# Crystals of four elements: computed refractive index at 193 nm, extinction coefficient at 193 nm and refractive index at 589 nm

For 7 crystals of four elements, the refractive index at 193 nm, extinction coefficient at 193 nm and refractive index at 589 nm were computed with PBEsol (shifted to the HSE06 gap) in VASP 6.6.1. The table shows them.

```
crystal            refractive index at 193 nm  extinction coefficient at 193 nm  refractive index at 589 nm
LaLu2YO6 (Pmn2_1)                         2.7                             0.012                        2.06
K3NaH4S4 (P1)                             2.1                             0.304                        1.62
KNa3H4S4 (P1)                             2.2                             0.340                        1.67
LaAl2BiO6 (P-3m1)                         2.5                             0.981                        2.14
Lu2NbVO8 (C2)                             2.8                             1.033                        2.30
AlAg2BS4 (I-4)                            2.7                             1.814                        2.61
AlGaSbAs (Pmm2)                           1.2                             2.836                        3.98
```

In most cases, the crystal with the higher extinction coefficient at 193 nm also has the higher refractive index at 589 nm. Compare K3NaH4S4 with LaLu2YO6: extinction coefficient at 193 nm 0.304 against 0.012, refractive index at 589 nm 1.62 against 2.06. The extinction coefficient at 193 nm of K3NaH4S4 is higher, and still its refractive index at 589 nm is lower. The refractive index at 589 nm is highest for AlGaSbAs (3.98) and lowest for K3NaH4S4 (1.62).